**Ionisation energy, electron affinity and band gap in a set of films with (11-20) faces**

The table below gives the ionisation energy, electron affinity and band gap of 8 films with (11-20) faces. I calculated all values with r2SCAN in VASP 6.6.1. The crystal structures were relaxed beforehand with a different method, PBE.

| crystal | crystal structure | film | ionisation energy (eV) | electron affinity (eV) | band gap (eV) |
|---|---|---|---|---|---|
| LiAlO2(11-20) | R-3m | 7.1 Å | 6.0 | 2.058 | 3.90 |
| Al4InSb5(11-20) | R3m | 6.7 Å | 5.1 | 4.771 | 0.29 |
| Y3C2I(11-20) | P-3m1 | 7.5 Å | 2.9 | 2.153 | 0.72 |
| GeSn(11-20) | R-3m | 4.4 Å, H-capped | 5.1 | 3.525 | 1.62 |
| Al2InSb2As(11-20) | P3m1 | 4.4 Å | 5.4 | 3.644 | 1.77 |
| AlGa4As5(11-20) | R3m | 8.1 Å | 5.3 | 3.949 | 1.36 |
| AlGaBiSb(11-20) | – | 9 Å, Bi at the surface | 4.6 | 3.840 | 0.77 |
| BeSe(11-20) | – | 11 Å, Se at the surface | 6.4 | 2.753 | 3.60 |

The ionisation energy ranges from 2.9 eV for Y3C2I(11-20) to 6.4 eV for BeSe(11-20). As a tendency, the ionisation energy and the band gap rise together: the crystals whose ionisation energy is higher are mostly those whose band gap is larger. Compared with AlGaBiSb(11-20), Al4InSb5(11-20) has a higher ionisation energy, 5.1 eV against 4.6 eV. Its band gap, however, is smaller: 0.29 eV for Al4InSb5(11-20) and 0.77 eV for AlGaBiSb(11-20).